For 10 crystals that contain arsenic, the table gives the density of states near the Fermi level and Fermi velocity as calculated with TPSS in VASP. Before these calculations, we relax the crystal structures with PBEsol. We obtain the mean atomic mass from the formula alone, not from the calculations.

```
crystal,structure,DOS within 0.2 eV of the Fermi level (states/eV per atom),mean Fermi velocity (×10⁵ m/s),mean atomic mass (u)
AuSbAsCl,R3m,0.649,4.93,107
VAs,NiAs type,0.635,2.26,63
AuSbAsBr,R3m,0.623,5.33,118
AuSbAsI,R3m,0.609,5.82,130
ZnPbAsI,Pmm2,0.306,3.95,119
Hg2AsI,P3m1,0.291,6.76,151
Hg2AsF,P3m1,0.279,6.61,124
Hg2AsBr,P3m1,0.274,6.86,139
Hg2AsCl,P3m1,0.267,6.89,128
AlBAsN,Pmm2,0.201,8.30,32
```

We find the highest Fermi velocity for AlBAsN, at 8.30 ×10⁵ m/s, and the lowest Fermi velocity for VAs, at 2.26 ×10⁵ m/s. Crystals with a higher density of states near the Fermi level mostly have a lower Fermi velocity. Compare AuSbAsBr and ZnPbAsI. The density of states near the Fermi level of AuSbAsBr is higher, 0.623 states/eV per atom against 0.306 states/eV per atom, but its Fermi velocity is higher: 5.33 ×10⁵ m/s against 3.95 ×10⁵ m/s.